## A comparison of band gap and mean nearest-neighbour distance among crystals of space group P2_1/c

The following table summarises calculated band gap and mean nearest-neighbour distance for 9 crystals of space group P2_1/c, obtained with PBEsol in Quantum ESPRESSO. The mean atomic mass listed in the table is obtained from the formula, not from the calculations.

```
crystal    band gap (eV)  mean nearest-neighbour distance (Å)  mean atomic mass (u)
NaSb               0.358                                3.031                  72.4
PtI2               0.959                                2.595                 149.6
CoAuTe4            0.000                                2.578                 127.7
Ba2TaBiO6          0.000                                2.183                  76.1
Sr2TaBiO6          0.000                                2.131                  66.1
Ca2TaBiO6          0.152                                2.094                  56.6
TaRuO4             0.000                                2.012                  57.7
TaNbO4             0.000                                2.010                  56.3
VRuO4              0.000                                1.928                  36.0
```

The mean atomic mass and the mean nearest-neighbour distance broadly rise together. Where the mean atomic mass is higher, the mean nearest-neighbour distance is usually larger too. A counterexample is provided by CoAuTe4, whose mean atomic mass of 127.7 u is higher than the 72.4 u of NaSb, while its mean nearest-neighbour distance of 2.578 Å is smaller than that of NaSb, which is 3.031 Å. For Ca2TaBiO6 2.094 Å, Sr2TaBiO6 2.131 Å, Ba2TaBiO6 2.183 Å, each step down the group of the varying element raises the mean nearest-neighbour distance. Of the crystals listed, NaSb has the largest mean nearest-neighbour distance (3.031 Å), while the smallest mean nearest-neighbour distance belongs to VRuO4 (1.928 Å).